**Computed band gaps of crystals that contain lead**

Here are 11 crystals that contain lead with their band gaps, calculated with HSE06 using VASP 6.6.1. All structures had been relaxed beforehand with PBE. Unlike the other columns, the mean atomic mass is simply worked out from the formula.

```
crystal     structure  band gap (eV)  mean atomic mass (u)
TaPbS2       P6_3/mmc            0.0                113.07
Sn2PbSe3        P-3m1            0.2                113.59
PbSnS2           R-3m            0.4                 97.51
Pb3SeS2         P-3m1            0.9                127.45
Pb4SeS3          Cmmm            0.9                125.49
MgZnPb2Te4         Cm            1.7                126.81
HfAl2PbO6       P-3m1            2.3                 53.56
MnPbO3       P6_3/mmc            2.7                 62.03
Si3PbO8          Cmmm            3.2                 34.95
PbTiO3           Amm2            3.3                 60.61
Li4ZrPbO6          C2            3.8                 35.18
```

Li4ZrPbO6 has the largest band gap in the table, at 3.8 eV, and TaPbS2 the smallest, at 0.0 eV. Crystals with a higher mean atomic mass mostly have a smaller band gap, though not in every case. Pb3SeS2 and TaPbS2 go the other way. The mean atomic mass is 127.45 u for Pb3SeS2 and 113.07 u for TaPbS2, so higher for Pb3SeS2, but the band gap of Pb3SeS2 is larger, 0.9 eV against 0.0 eV. MgZnPb2Te4 and PbSnS2 are another exception: MgZnPb2Te4 has the higher mean atomic mass (126.81 u against 97.51 u), yet its band gap is larger than that of PbSnS2 (1.7 eV against 0.4 eV). The 5 crystals that contain oxygen have a mean band gap of 3.1 eV, and the others one of 0.7 eV.